## Calculation of ionisation energy, band gap and electron affinity for films that contain oxygen

This table contains 8 films that contain oxygen. Their ionisation energy, band gap and electron affinity were computed in VASP with TM. The structures used here had been relaxed beforehand with HSE06.

| crystal | crystal structure | film | ionisation energy (eV) | band gap (eV) | electron affinity (eV) |
|---|---|---|---|---|---|
| CaSnO3(10-11) | R-3 | 13.6 Å | 5.0 | 1.89 | 3.16 |
| HfO2(110) | P2_1/c | 10.8 Å | 5.9 | 2.81 | 3.09 |
| Ga2O3(010) | Pbcn | 10.0 Å | 6.7 | 1.19 | 5.50 |
| NbGaO4(001) | P2/c | 4.9 Å | 7.0 | 2.85 | 4.18 |
| ZnSiO3(11-20) | R-3 | 9.5 Å | 7.1 | 3.04 | 4.08 |
| GaBiTeO6(11-20) | P312 | 5.2 Å | 7.2 | 2.59 | 4.64 |
| SrTa2O6(11-20) | P-31m | 10.6 Å | 7.6 | 4.25 | 3.30 |
| ScZrTaO6(100) | P4_2nm | 4.8 Å | 7.7 | 3.99 | 3.69 |

For SrTa2O6(11-20) a band gap of 4.25 eV was obtained, the largest in the set, and for Ga2O3(010) one of 1.19 eV, the smallest. Where the ionisation energy is higher, the band gap is mostly larger too. Against the trend, a higher ionisation energy is found for GaBiTeO6(11-20) than for NbGaO4(001) (7.2 eV and 7.0 eV), whereas the band gap of GaBiTeO6(11-20) is smaller: 2.59 eV, compared with 2.85 eV. The 3 crystals that contain gallium have a mean band gap of 2.21 eV. For the others, the mean is 3.20 eV.